**Calculated maximum atomic spin moment and change in volume per atom for point defects in crystals that contain silicon**

The maximum atomic spin moment and change in volume per atom given below for 7 point defects in crystals that contain silicon come from calculations with PBEsol in GPAW.

\begin{tabular}{lrrrr}
\hline
crystal & crystal structure & defect & max. spin moment of an atom (μB) & change in volume (\%) \\
\hline
SiGe & R3m & 12.5\% Mn, +2.4\% biaxial strain in the (0001) plane & 2.938 & -0.81 \\
SiO2 & I4\_1/amd & Ag-doped, cell of 30 atoms & 0.379 & 4.93 \\
Cs2SiAs2 & Ibam & 12.5\% Sn & 0.160 & 3.16 \\
Mn2SiS4 & Pnma & Al-doped, cell of 28 atoms & 4.145 & -1.96 \\
Si3Ge3N8 & Pm & C-doped, cell of 28 atoms & 0.242 & 1.11 \\
SiC & P6\_3mc & 6.25\% Ag & 0.159 & 2.31 \\
SiGe7 & Cmm2 & Mn-doped, −1\% biaxial strain in the (110) plane, cell of 32 atoms & 2.948 & 0.21 \\
\hline
\end{tabular}

The change in volume per atom and the maximum atomic spin moment broadly move in opposite directions: a larger change in volume per atom usually comes with a smaller maximum atomic spin moment. A counterexample is Ag-doped SiO2, whose change in volume per atom (4.93 %) is larger than that of SiC with 6.25% Ag (2.31 %) but whose maximum atomic spin moment (0.379 μB) is larger than the value for SiC with 6.25% Ag (0.159 μB).